Here are 15 crystals of space group P2/m that contain sulfur, each with its formation energy, lattice parameter b and mean nearest-neighbour distance as calculated by PBE+D3(BJ). The calculations were run in VASP.

```
crystal,formation energy (eV/atom),b (Å),mean nearest-neighbour distance (Å)
VPt3S8,-0.525,3.50,2.38
Bi2Se2S,-0.412,4.10,2.83
NbPtS4,-0.640,3.49,2.42
VPtS4,-0.602,3.40,2.37
ZrHfTi2S8,-1.523,3.50,2.45
ZrSnS4,-1.027,3.64,2.56
Sn2Te3S,-0.187,4.11,2.88
PtReS4,-0.320,3.31,2.38
ZrHfV2S8,-1.248,3.41,2.41
TaNb3S8,-1.132,3.32,2.46
ZrHfNb2S8,-1.369,3.45,2.49
TiPtS4,-0.848,3.48,2.41
VPtSe2S2,-0.515,3.46,2.43
NbVSn2S8,-0.722,3.51,2.49
TaPtS4,-0.665,3.49,2.43
```

Among these crystals, no consistent link between the formation energy and the lattice parameter b stands out. If we separate the 3 crystals that contain hafnium from the rest, the mean formation energy comes to -1.380 eV/atom for that group and -0.633 eV/atom for the others. Along VPtS4 -0.602 eV/atom, NbPtS4 -0.640 eV/atom, TaPtS4 -0.665 eV/atom, which differ only in one element taken from successive rows of the same group, the formation energy decreases throughout. The highest formation energy belongs to Sn2Te3S (-0.187 eV/atom), while ZrHfTi2S8 has the lowest (-1.523 eV/atom).